### Computed Young's modulus, Poisson's ratio and transverse speed of sound for crystals that contain zinc

The table below lists the Young's modulus, Poisson's ratio and transverse speed of sound of 11 crystals that contain zinc, all calculated with LDA in CP2K.

| crystal | structure | Young's modulus (GPa) | Poisson's ratio | transverse speed of sound (km/s) |
|---|---|---|---|---|
| ZnGeN2 | R-3m | 275.46 | 0.2956 | 3.8 |
| Zn4Te3Se | P-43m | 71.11 | 0.2982 | 2.2 |
| Zn2TeSe | P3m1 | 71.86 | 0.3048 | 2.2 |
| Zn5TeSe2S2 | I-4m2 | 83.48 | 0.3093 | 2.5 |
| ZnInCuSe3 | Cm | 69.94 | 0.3304 | 2.1 |
| ZnPb2Te2S | P-3m1 | 56.51 | 0.3424 | 1.6 |
| CdZnS2 | P3m1 | 66.60 | 0.3455 | 2.3 |
| ZnHgSe2 | P6_3mc | 55.27 | 0.3513 | 1.7 |
| ZnCd4Se2S3 | Imm2 | 54.61 | 0.3568 | 2.0 |
| ZnCd2HgSe4 | Cm | 48.54 | 0.3614 | 1.7 |
| Zn3CdO4 | P-4m2 | 86.84 | 0.4010 | 2.2 |

Of the crystals in the table, ZnGeN2 had the highest transverse speed of sound (3.8 km/s) and ZnPb2Te2S the lowest transverse speed of sound (1.6 km/s). Crystals with a higher transverse speed of sound mostly had a higher Young's modulus as well. Against this tendency, the Young's modulus of CdZnS2 (66.60 GPa) was lower than that of Zn4Te3Se (71.11 GPa), even though CdZnS2 had the higher transverse speed of sound (2.3 km/s against 2.2 km/s).